For 7 crystals of space group P3m1 that contain nitrogen I calculated the minimum direct gaps with G0W0@HSE06 in VASP 6.6.1. The results are in the table that follows. Before these calculations, all structures had been relaxed with PBEsol. Mean atomic masses are taken from the formulas, not from the calculations.

```json
[
  {"crystal": "InBN2", "mean atomic mass (u)": 38.41, "minimum direct gap (eV)": 2.111},
  {"crystal": "Al2GaInN4", "mean atomic mass (u)": 36.82, "minimum direct gap (eV)": 2.757},
  {"crystal": "ScAl2InN4", "mean atomic mass (u)": 33.72, "minimum direct gap (eV)": 3.049},
  {"crystal": "Al2InBN4", "mean atomic mass (u)": 29.45, "minimum direct gap (eV)": 2.643},
  {"crystal": "GaBN2", "mean atomic mass (u)": 27.14, "minimum direct gap (eV)": 5.337},
  {"crystal": "ScBN2", "mean atomic mass (u)": 20.95, "minimum direct gap (eV)": 3.431},
  {"crystal": "AlBN2", "mean atomic mass (u)": 16.45, "minimum direct gap (eV)": 7.260}
]
```

The minimum direct gap ranges from 2.111 eV for InBN2 to 7.260 eV for AlBN2. Sorting the table by mean atomic mass puts most crystals in roughly the reverse order by minimum direct gap, so a higher mean atomic mass usually means a smaller minimum direct gap. An example against the trend: Al2GaInN4 has a higher mean atomic mass than Al2InBN4, 36.82 u compared with 29.45 u, and still a larger minimum direct gap, 2.757 eV compared with 2.643 eV.

Calculations of this kind cannot tell me whether every crystal here can be made, and some are known only on paper.